The maximum shift of a host atom and density of states near the Fermi level below are computed values. We got them with PBEsol in Quantum ESPRESSO, for 6 silicon interstitials.

| crystal | crystal structure | defect | max. shift of a host atom (Å) | DOS within 0.4 eV of the Fermi level (states/eV per atom) |
|---|---|---|---|---|
| Zr3Cu4Si2 | P-62m | Si interstitial, cell of 28 atoms | 1.6 | 0.403 |
| HfSi | Pnma | Si interstitial, cell of 33 atoms | 0.3 | 0.340 |
| Pd2Si | I4/mmm | Si interstitial, +1.5% biaxial strain in the (001) plane, cell of 25 atoms | 0.1 | 0.467 |
| Si | I4_1/amd | Si interstitial, cell of 33 atoms | 0.6 | 0.354 |
| V2Co3Si4 | P-3m1 | Si interstitial, cell of 37 atoms | 2.3 | 0.492 |
| BaSi2 | P6/mmm | Si interstitial, cell of 37 atoms | 0.4 | 0.524 |

Which crystal has the largest maximum shift of a host atom? That's the Si interstitial in V2Co3Si4, at 2.3 Å. The smallest belongs to the Si interstitial in Pd2Si, at 0.1 Å. In this set of crystals, the density of states near the Fermi level and the maximum shift of a host atom don't show a clear connection.